Calculations with PBE, run in CP2K, supplied the density and minimum direct gap of the 12 crystals that contain selenium collected in the table below. Unlike the other columns, the mean atomic mass needs no calculation of this kind, since it comes straight from the formula.

| crystal | structure | mean atomic mass (u) | density (g/cm³) | minimum direct gap (eV) |
|---|---|---|---|---|
| Pb7SeS6 | C2/m | 123 | 7.31 | 0.4 |
| SnPb5Se2S4 | C2/m | 120 | 7.18 | 0.3 |
| Bi2Se3 | Pnma | 131 | 7.08 | 0.9 |
| Zn2Hg2SeS3 | P3m1 | 88 | 5.99 | 0.2 |
| CdPbSe2 | R3m | 119 | 5.65 | 1.5 |
| ZnCdTeSe | I-4m2 | 96 | 5.32 | 0.2 |
| Cd4Se3S | Pm | 90 | 5.15 | 0.6 |
| MgCd2Te2Se | Cm | 97 | 4.81 | 0.8 |
| Zn2SeS | Cm | 60 | 4.56 | 1.5 |
| SnSe2 | I-42d | 92 | 4.43 | 1.3 |
| RbKLa2Se4 | C2/m | 90 | 4.38 | 2.2 |
| Rb3SbSe4 | I-42m | 87 | 2.92 | 1.4 |

At one end of the range stands Pb7SeS6, whose density of 7.31 g/cm³ is the highest here. At the other end is Rb3SbSe4, with 2.92 g/cm³. There is a general trend linking the two properties. Crystals whose mean atomic mass is higher mostly have a density that is higher too. MgCd2Te2Se and Zn2Hg2SeS3 go against the tendency: MgCd2Te2Se has the higher mean atomic mass of the two (97 u against 88 u), while its density is lower (4.81 g/cm³ against 5.99 g/cm³). The atoms of MgCd2Te2Se are heavier than those of Zn2Hg2SeS3, yet MgCd2Te2Se comes out less dense. This is entirely down to the room they occupy, a volume per atom of 33.590 Å³ as opposed to 24.506 Å³ for Zn2Hg2SeS3.

These calculations say nothing about whether each crystal can be made in practice, and a few of them have so far existed only on paper.